The following table covers 9 crystals of two elements. It shows their calculated density of states near the Fermi level and Fermi velocity, obtained with PW91+SOC in FLEUR. Before these calculations, each structure had been relaxed with PBE.

| crystal | DOS within 0.2 eV of the Fermi level (states/eV per atom) | mean Fermi velocity (×10⁵ m/s) |
|---|---|---|
| WN (WC type) | 0.551 | 6.388 |
| W2Mo (Fmmm) | 0.516 | 6.958 |
| AgPt (P4/mmm) | 0.636 | 5.220 |
| LaSe (rock salt) | 0.649 | 6.334 |
| PdPt (P4/mmm) | 1.695 | 3.060 |
| LaS (rock salt) | 0.592 | 6.732 |
| ZnPt (P4/mmm) | 0.233 | 10.422 |
| MoN (WC type) | 0.564 | 6.037 |
| LaTe (rock salt) | 0.743 | 5.926 |

Most crystals with a higher Fermi velocity have a lower density of states near the Fermi level. This is a tendency, not a strict rule. Not every pair fits. Compare LaSe (Fermi velocity 6.334 ×10⁵ m/s, density of states near the Fermi level 0.649 states/eV per atom) with AgPt (Fermi velocity 5.220 ×10⁵ m/s, density of states near the Fermi level 0.636 states/eV per atom). The Fermi velocity is higher for LaSe, and yet the density of states near the Fermi level is higher. Of all the crystals here, PdPt has the highest density of states near the Fermi level, with 1.695 states/eV per atom. The lowest density of states near the Fermi level is found for ZnPt, with 0.233 states/eV per atom.